The following values of density of states near the Fermi level and work function were computed for 10 films with (110) faces. All calculations were performed with PBEsol in VASP 6.6.1. The calculations were performed on structures previously relaxed with PBE.

```
crystal        crystal structure                    film  DOS within 0.2 eV of the Fermi level (states/eV per atom)  work function (eV)
NiCuIrRu(110)               Pmm2                   4.4 Å                                                       1.40                 5.1
AlRu(110)              CsCl type                  10.6 Å                                                       0.96                 4.8
ScRu(110)                      –  9 Å, Sc at the surface                                                       0.95                 4.1
TiCo(110)              CsCl type                  12.7 Å                                                       0.90                 4.2
CoSi(110)              CsCl type                   5.9 Å                                                       0.66                 5.0
ZrN(110)               rock salt                   4.9 Å                                                       0.62                 3.2
FeCo2Ge(110)             Heusler                   8.1 Å                                                       0.57                 4.8
NiPdSiGe(110)               Pmm2                   7.1 Å                                                       0.40                 4.8
PdPtSi(110)         half-Heusler                  10.1 Å                                                       0.40                 5.1
Ti2CN(110)                P4/mmm                   6.4 Å                                                       0.32                 3.6
```

For the 3 crystals that contain silicon, the work function averages 5.0 eV. The remaining crystals average 4.3 eV. If the crystals are sorted by density of states near the Fermi level, the values of work function show no recognisable trend.